# Results for crystals that contain scandium: formation energy, effective hole mass and mean nearest-neighbour distance

Calculations with LDA in CP2K 2026.2 gave the formation energy, effective hole mass and mean nearest-neighbour distance of the 15 crystals that contain scandium listed here. Unlike the other columns, the mean atomic mass was obtained from the formula alone.

| crystal | formation energy (eV/atom) | hole mass (mₑ) | mean atomic mass (u) | mean nearest-neighbour distance (Å) |
|---|---|---|---|---|
| Sc4Sb3AsTe4Se8 (R3m) | -0.82 | 0.2 | 88.1 | 2.72 |
| Sc2AlN3 (Immm) | -2.06 | 0.4 | 26.5 | 2.11 |
| Sc2Se3 (P-3m1) | -1.73 | 0.6 | 65.4 | 2.61 |
| CsRbScTlCl6 (F-43m) | -2.09 | 0.6 | 68.0 | 2.75 |
| Sc3AlInN5 (R3m) | -1.70 | 0.6 | 34.7 | 2.18 |
| ScSbSe3 (R3m) | -0.98 | 0.6 | 80.7 | 2.69 |
| Sc2AlIn2N5 (R3m) | -1.21 | 0.7 | 41.7 | 2.19 |
| ScAlBN3 (P3m1) | -1.31 | 1.3 | 20.8 | 1.75 |
| ScInGe2O7 (C2) | -2.39 | 1.5 | 37.9 | 1.79 |
| ScAl2InO6 (P-3m1) | -3.10 | 1.5 | 31.0 | 1.90 |
| ScInN2 (Pmc2_1) | -1.12 | 1.5 | 46.9 | 2.09 |
| ScAl3O6 (Cm) | -3.40 | 2.1 | 22.2 | 1.85 |
| YScP2O8 (I-4m2) | -3.28 | 2.5 | 27.0 | 1.65 |
| Sc2SnPbO6 (R3) | -2.69 | 2.6 | 51.2 | 2.07 |
| ScAlIn2O6 (Cm) | -2.58 | 3.2 | 39.8 | 1.97 |

A larger effective hole mass generally went together with a smaller mean nearest-neighbour distance. Sc2SnPbO6 and ScAlBN3 did not follow this tendency. Sc2SnPbO6 had the larger effective hole mass of the two (2.6 mₑ against 1.3 mₑ), but its mean nearest-neighbour distance of 2.07 Å was larger than the 1.75 Å of ScAlBN3. The 6 crystals that contain oxygen had a mean effective hole mass of 2.2 mₑ, the others one of 0.7 mₑ. ScAlIn2O6 had the largest effective hole mass in the table (3.2 mₑ), and Sc4Sb3AsTe4Se8 had the smallest effective hole mass (0.2 mₑ).